### Calculated values of minimum direct gap, electron affinity and surface energy across films with (010) faces that contain antimony

The table that follows reports the minimum direct gap, electron affinity and surface energy of 12 films with (010) faces that contain antimony, each calculated with PBEsol in VASP.

```
crystal,crystal structure,film,minimum direct gap (eV),electron affinity (eV),surface energy (J/m²)
OsSbSe(010),P2_1/c,12.6 Å,0.39,4.58,1.31
CaAgSb(010),Pnma,4.6 Å,0.52,3.46,0.82
Al4SbAs2P(010),Cm,10.2 Å,0.83,4.64,0.73
Al2Ga2SbAsP2(010),Cm,10.0 Å,0.93,4.50,0.70
Ga3SbAs2(010),Imm2,18.6 Å,0.49,4.05,0.69
Ga4SbAsP2(010),Cm,10.0 Å,0.90,4.32,0.67
Al4GaSb5(010),Imm2,10.9 Å,1.08,4.34,0.63
Al4SbAs3(010),Cm,4.1 Å,1.89,3.80,0.61
AlIn2Sb3(010),Imm2,20.3 Å,0.64,3.96,0.45
Sb2Te2Se(010),C2/m,8.4 Å,0.52,4.29,0.37
Bi2Sb2Te5S(010),Cm,4.3 Å,1.25,3.56,0.27
Sn2Sb2Te4Se(010),Cm,12.2 Å,0.38,4.10,0.23
```

Of all the entries, Al4SbAs3(010) reaches the largest minimum direct gap, 1.89 eV, whereas Sn2Sb2Te4Se(010) shows the smallest, 0.38 eV. Within this table, the minimum direct gap and the surface energy show no clear relation to each other. The 3 crystals that contain selenium have a mean minimum direct gap of 0.43 eV, while the others average 0.95 eV.